## Calculated defect formation energy, maximum shift of a host atom and outward shift of the neighbours of germanium vacancies

This memo reports the defect formation energy, maximum shift of a host atom and outward shift of the neighbours of 13 germanium vacancies. All values were calculated with PBE using VASP 6.6.1.

```
crystal    crystal structure                                                               defect  defect formation energy (eV)  max. shift of a host atom (Å)  mean outward shift of neighbours (Å)
CoGe                   P2_13                                         Ge vacancy, cell of 31 atoms                         1.186                           0.15                                 -0.04
Si3Ge4Sn                 R3m                           Ge vacancy (site 3 of 4), cell of 31 atoms                         1.385                           2.28                                 -0.56
SiGe2Sn                  R3m                 Ge vacancy (next to 3 Si and 1 Sn), cell of 27 atoms                         1.446                           2.31                                 -0.52
Co4Si3Ge                  R3                                         Ge vacancy, cell of 31 atoms                         1.702                           0.12                                 -0.05
Ti2SiGe                 Pmmm                                         Ge vacancy, cell of 31 atoms                         2.029                           0.09                                 -0.04
Si4Ge3Sn                P3m1                          Ge vacancy (next to 4 Ge), cell of 31 atoms                         2.087                           0.28                                 -0.15
Ge                  P6_3/mmc                           Ge vacancy (site 1 of 2), cell of 31 atoms                         2.149                           0.41                                 -0.26
Hf2Ge                 I4/mcm  Ge vacancy, −2% biaxial strain in the (001) plane, cell of 23 atoms                         2.907                           0.04                                 -0.03
Si5Ge3                   R3m                           Ge vacancy (site 2 of 3), cell of 31 atoms                         3.015                           0.35                                 -0.11
Ge2SiN4                I-42d                                         Ge vacancy, cell of 27 atoms                         7.765                           0.12                                  0.06
Ge2SnN4                   Pm                           Ge vacancy (site 4 of 4), cell of 27 atoms                         7.871                           0.47                                  0.05
HfGe2SnO8               C222                                         Ge vacancy, cell of 35 atoms                        10.290                           0.59                                  0.23
Ge3SnO8                 Cmmm                           Ge vacancy (site 1 of 2), cell of 23 atoms                        10.583                           0.13                                  0.10
```

Of the crystals in the table, the Ge vacancy in Ge3SnO8 has the highest defect formation energy, at 10.583 eV, and the Ge vacancy in CoGe has the lowest, at 1.186 eV. As a rule, though not without exceptions, the crystals with the larger outward shift of the neighbours are also those with the higher defect formation energy. The tendency is not followed by the Ge vacancy in CoGe and the Ge vacancy in Ge. Here the Ge vacancy in CoGe has the larger outward shift of the neighbours, -0.04 Å compared with -0.26 Å, while its defect formation energy of 1.186 eV is lower than the value of 2.149 eV for the Ge vacancy in Ge. Another case of this kind is found in the Ge vacancy in Ti2SiGe and the Ge vacancy in Si5Ge3. The outward shift of the neighbours of the Ge vacancy in Ti2SiGe, -0.04 Å, is larger than that of the Ge vacancy in Si5Ge3, -0.11 Å. Nevertheless, the defect formation energy of the Ge vacancy in Ti2SiGe (2.029 eV) is lower than that of the Ge vacancy in Si5Ge3 (3.015 eV).